**Volume per atom, minimum direct gap and density of crystals of space group P6_3/mmc**

The table below lists the volume per atom, minimum direct gap and density of 10 crystals of space group P6_3/mmc, which we calculate with LDA in VASP.

| crystal | volume per atom (Å³) | minimum direct gap (eV) | density (g/cm³) |
|---|---|---|---|
| SiO2 | 16.9 | 5.30 | 2.0 |
| SnClF | 29.8 | 2.28 | 3.2 |
| LiO | 7.5 | 2.21 | 2.5 |
| NaNbO2 | 10.7 | 1.80 | 5.7 |
| MoS2 | 17.0 | 1.76 | 5.2 |
| NaNbS2 | 17.0 | 1.44 | 4.4 |
| Rb2Te | 38.5 | 1.43 | 4.3 |
| NaNbSe2 | 19.4 | 1.27 | 5.9 |
| PbTe | 40.4 | 0.94 | 6.9 |
| K3P | 32.1 | 0.39 | 1.9 |

Most crystals that have a larger minimum direct gap show a smaller volume per atom. One departure is seen for SnClF, whose minimum direct gap of 2.28 eV is larger than the 1.76 eV of MoS2, while its volume per atom of 29.8 Å³ is larger than the 17.0 Å³ of MoS2. A mean volume per atom of 11.7 Å³ holds for the 3 crystals that contain oxygen, against 27.7 Å³ for the remaining ones. Going down a group in the series NaNbO2 10.7 Å³, NaNbS2 17.0 Å³, NaNbSe2 19.4 Å³, the volume per atom increases at every step.